The formation energy, volume per atom and density of states near the Fermi level of 10 crystals that contain carbon were calculated with PBEsol in VASP and are gathered in the table that follows.

\begin{tabular}{lrrrr}
\hline
crystal & structure & formation energy (eV/atom) & volume per atom (Å³) & DOS within 0.2 eV of the Fermi level (states/eV per atom) \\
\hline
Si7C & R3m & 0.225 & 17.54 & 0.09 \\
Si3Sn2C3 & P3m1 & 0.445 & 15.33 & 0.21 \\
Si3C & Fmm2 & 0.238 & 15.26 & 0.26 \\
TiWC2 & R-3m & -0.515 & 10.03 & 0.31 \\
Ti5AlSiC3 & R3m & -0.860 & 12.50 & 0.33 \\
Ta5CN4 & R-3m & -0.997 & 10.62 & 0.37 \\
Hf2TaNbC4 & Pmmm & 0.080 & 12.25 & 0.40 \\
Zn2Ga2C3 & R3m & 0.806 & 12.16 & 0.47 \\
ZrTa2SiC2 & P-3m1 & -0.620 & 13.48 & 0.60 \\
HfCr2CN2 & I4/mmm & -0.604 & 9.90 & 0.66 \\
\hline
\end{tabular}

There is a broad tendency for the density of states near the Fermi level to move opposite to the volume per atom, so that a larger volume per atom mostly comes with a lower density of states near the Fermi level. Compare ZrTa2SiC2 with TiWC2. The former has the larger volume per atom, 13.48 Å³ against 10.03 Å³, but its density of states near the Fermi level is higher, 0.60 states/eV per atom against 0.31 states/eV per atom. Although TiWC2 and HfCr2CN2 are almost equal in volume per atom (10.03 Å³ and 9.90 Å³), they differ markedly in density of states near the Fermi level (0.31 states/eV per atom and 0.66 states/eV per atom).